Let me start with what is in the table: 9 crystals that contain scandium and their density, elastic constant C12 and minimum optical phonon frequency, each value from a UPET calculation with PET-OMAD-S.

```
crystal       structure  density (g/cm³)  C12 (GPa)  min. optical phonon at Γ (cm⁻¹)
YSc3In3N7           R3m             6.48      110.0                             62.3
ScHfRu2          P4/mmm            10.94       91.7                            108.6
ScPtSb     half-Heusler             9.56       82.2                            152.4
ScAuSn     half-Heusler             9.07       73.8                            150.7
ScTi6V            P-6m2             4.73       72.9                            101.0
ScGa3        Cu3Au type             6.38       49.6                            123.8
Sc3AlC            Pm-3m             3.24       37.0                            183.0
Sc6CdB2Sb        P4/mmm             4.46       29.1                             76.5
LaScSn           I4/mmm             5.90        7.6                             56.3
```

There's a trend here: go to a higher elastic constant C12 and the density tends to be higher too. Not every pair fits. With 110.0 GPa, YSc3In3N7 has a higher elastic constant C12 than ScPtSb (82.2 GPa), and still its density of 6.48 g/cm³ is lower than that of ScPtSb, 9.56 g/cm³.